Calculated gap between filled and empty levels and maximum shift of a host atom of bromine interstitials

Calculations with PBEsol in GPAW 26.7.0 supply the gap between filled and empty levels and maximum shift of a host atom of the 7 bromine interstitials shown below.

| crystal | crystal structure | defect | gap between filled and empty levels (eV) | max. shift of a host atom (Å) |
|---|---|---|---|---|
| CsBr | CsCl type | Br interstitial, cell of 33 atoms | 0.399 | 0.8 |
| LiBr | wurtzite | Br interstitial, cell of 37 atoms | 0.519 | 1.4 |
| Sr2H2BrCl | P4mm | Br interstitial, cell of 25 atoms | 0.315 | 2.8 |
| Sr3AsBr3 | Pm-3m | Br interstitial, cell of 29 atoms | 0.000 | 1.6 |
| RbBr | rock salt | Br interstitial, cell of 33 atoms | 0.000 | 0.3 |
| Li4BrCl3 | C2/m | Br interstitial, +3% biaxial strain in the (001) plane, cell of 33 atoms | 0.545 | 1.4 |
| Cs2Ge2I3Br3 | Cm | Br interstitial, cell of 31 atoms | 0.000 | 1.1 |

For the crystals listed, knowledge of the gap between filled and empty levels gives little indication of the maximum shift of a host atom.